## Maximum atomic spin moment and Fermi velocity across a set of crystals of space group Fm-3m

This section looks at 10 crystals of space group Fm-3m. For each of them, the maximum atomic spin moment and Fermi velocity were calculated with PBE, using FLEUR.

```
crystal,max. spin moment of an atom (μB),mean Fermi velocity (×10⁵ m/s)
FeCu3,2.8,4.352
TaFe3,2.6,3.239
Mn3Al,1.0,1.520
GaFe3,2.4,2.569
Fe3Si,2.5,2.575
FeAg3,3.0,3.930
Fe3Co,2.7,3.682
Ni3Pd,0.7,2.208
FeNi3,2.9,2.451
Mn3Ga,1.2,1.482
```

The highest Fermi velocity is found for FeCu3 and the lowest for Mn3Ga, with values of 4.352 ×10⁵ m/s and 1.482 ×10⁵ m/s. When the crystals are compared, those with a larger maximum atomic spin moment usually also show a higher Fermi velocity, though there may be exceptions. FeNi3 and TaFe3 go against this tendency. FeNi3 has the larger maximum atomic spin moment of the two (2.9 μB against 2.6 μB), but its Fermi velocity (2.451 ×10⁵ m/s) is lower than that of TaFe3 (3.239 ×10⁵ m/s). If the table is split, the 7 crystals that contain iron give a mean Fermi velocity of 3.257 ×10⁵ m/s, and the remaining crystals give 1.737 ×10⁵ m/s.